We calculated volume per atom, minimum optical phonon frequency and maximum zone-centre phonon frequency without LO shift for 10 crystals of space group Pmm2 that contain phosphorus. The method was PBEsol, and the program was VASP.

```
crystal      volume per atom (Å³)  min. optical phonon at Γ (cm⁻¹)  max. phonon at Γ, no LO shift (cm⁻¹)
BPC2                         8.23                            443.7                                1025.5
AlGaPN                      15.07                            149.9                                 577.4
Al2GaInP4                   21.47                             71.0                                 431.5
Al3InAs2P2                  22.82                             59.8                                 425.6
AlBiAsP                     27.11                             56.3                                 399.4
Al2In4As3P3                 24.91                             41.7                                 392.4
TaNb3As2P2                  16.33                             77.1                                 380.9
Al2In2Bi3P                  31.32                             24.9                                 375.0
SrCaPI                      41.38                             31.5                                 297.4
BaPbPBr                     42.56                            −35.6                                 263.1
```

For the volume per atom, BPC2 marks the low end of the table and BaPbPBr the high end. As a tendency, a higher minimum optical phonon frequency goes with a smaller volume per atom. The tendency does not hold for AlBiAsP and Al2In4As3P3. AlBiAsP has a higher minimum optical phonon frequency (56.3 cm⁻¹ vs. 41.7 cm⁻¹). Its volume per atom is nonetheless larger (27.11 Å³ vs. 24.91 Å³).

The table lists imaginary phonon frequencies as negative numbers. Any such value means this form of the structure is not stable.